Calculated density of states near the Fermi level, surface energy, mean nearest-neighbour distance and work function across films that contain magnesium

We run VASP 6.6.1 with PBEsol on 11 films that contain magnesium and report their calculated density of states near the Fermi level, surface energy, mean nearest-neighbour distance and work function in the table.

```json
[
  {"crystal": "Mg2Sc(10-10)", "crystal structure": "P6_3/mmc", "film": "11.1 Å", "DOS within 0.2 eV of the Fermi level (states/eV per atom)": 1.23, "surface energy (J/m²)": 0.9, "mean nearest-neighbour distance (Å)": 3.15, "work function (eV)": 3.57},
  {"crystal": "MgBi(11-20)", "crystal structure": "WC type", "film": "5.5 Å", "DOS within 0.2 eV of the Fermi level (states/eV per atom)": 0.53, "surface energy (J/m²)": 0.5, "mean nearest-neighbour distance (Å)": 3.01, "work function (eV)": 3.08},
  {"crystal": "Lu2MgGa(110)", "crystal structure": "Heusler", "film": "5.0 Å", "DOS within 0.2 eV of the Fermi level (states/eV per atom)": 0.95, "surface energy (J/m²)": 1.2, "mean nearest-neighbour distance (Å)": 2.95, "work function (eV)": 3.81},
  {"crystal": "Li2MgTl(110)", "crystal structure": "Heusler", "film": "9.4 Å", "DOS within 0.2 eV of the Fermi level (states/eV per atom)": 0.42, "surface energy (J/m²)": 0.7, "mean nearest-neighbour distance (Å)": 2.95, "work function (eV)": 3.55},
  {"crystal": "LaMgAg2(110)", "crystal structure": "Heusler", "film": "10.1 Å", "DOS within 0.2 eV of the Fermi level (states/eV per atom)": 0.79, "surface energy (J/m²)": 0.9, "mean nearest-neighbour distance (Å)": 2.90, "work function (eV)": 2.77},
  {"crystal": "BaMgSi(100)", "crystal structure": "P4/nmm", "film": "9.2 Å", "DOS within 0.2 eV of the Fermi level (states/eV per atom)": 0.27, "surface energy (J/m²)": 0.8, "mean nearest-neighbour distance (Å)": 2.90, "work function (eV)": 2.55},
  {"crystal": "MgZrSb2(11-20)", "crystal structure": "R-3m", "film": "6.0 Å", "DOS within 0.2 eV of the Fermi level (states/eV per atom)": 0.80, "surface energy (J/m²)": 1.0, "mean nearest-neighbour distance (Å)": 2.87, "work function (eV)": 4.48},
  {"crystal": "MgAgSb(110)", "crystal structure": "half-Heusler", "film": "9.2 Å", "DOS within 0.2 eV of the Fermi level (states/eV per atom)": 0.14, "surface energy (J/m²)": 0.7, "mean nearest-neighbour distance (Å)": 2.74, "work function (eV)": 4.05},
  {"crystal": "Ca2MgZnPd(100)", "crystal structure": "Imm2", "film": "8.7 Å", "DOS within 0.2 eV of the Fermi level (states/eV per atom)": 0.65, "surface energy (J/m²)": 0.9, "mean nearest-neighbour distance (Å)": 2.71, "work function (eV)": 3.28},
  {"crystal": "MgIr2Si(110)", "crystal structure": "Heusler", "film": "4.2 Å", "DOS within 0.2 eV of the Fermi level (states/eV per atom)": 0.81, "surface energy (J/m²)": 1.6, "mean nearest-neighbour distance (Å)": 2.53, "work function (eV)": 4.45},
  {"crystal": "MgAl2Cu(001)", "crystal structure": "Cmcm", "film": "3.6 Å", "DOS within 0.2 eV of the Fermi level (states/eV per atom)": 0.81, "surface energy (J/m²)": 1.6, "mean nearest-neighbour distance (Å)": 2.52, "work function (eV)": 4.16}
]
```

Mg2Sc(10-10) shows the highest density of states near the Fermi level in the table (1.23 states/eV per atom), while MgAgSb(110) shows the lowest (0.14 states/eV per atom). Crystals with a higher density of states near the Fermi level mostly have a higher surface energy as well. An exception is Mg2Sc(10-10), whose density of states near the Fermi level of 1.23 states/eV per atom is higher than that of MgIr2Si(110) (0.81 states/eV per atom), while its surface energy, 0.9 J/m², is lower than that of MgIr2Si(110), 1.6 J/m². Despite a similar density of states near the Fermi level, 0.80 states/eV per atom for MgZrSb2(11-20) and 0.81 states/eV per atom for MgAl2Cu(001), the two differ clearly in the surface energy: 1.0 J/m² against 1.6 J/m².